# Band gap, ionisation energy and electron affinity for sheets that contain iodine

For 6 sheets that contain iodine I ran r2SCAN calculations in VASP 6.6.1. The table gives the resulting band gap, ionisation energy and electron affinity. The structures were relaxed beforehand with PBE+D3(BJ).

| crystal | form | band gap (eV) | ionisation energy (eV) | electron affinity (eV) |
|---|---|---|---|---|
| HfIN | 3 layers | 1.2 | 5.232 | 4.0 |
| InAgI4 | 3 layers | 0.8 | 5.799 | 5.0 |
| AsI3 | 4 layers | 2.2 | 6.287 | 4.1 |
| MnPbI2Cl2 | 2 layers | 2.9 | 6.435 | 3.5 |
| MgIBr | single layer | 4.3 | 6.462 | 2.2 |
| CdI2 | turned 180°, I over I | 2.7 | 6.584 | 3.8 |

Where the electron affinity is larger, the band gap is mostly smaller. AsI3 and HfIN go against this. AsI3 has the larger electron affinity (4.1 eV against 4.0 eV), yet its band gap is larger: 2.2 eV against 1.2 eV. The electron affinity is largest for InAgI4, with 5.0 eV, and smallest for MgIBr, with 2.2 eV.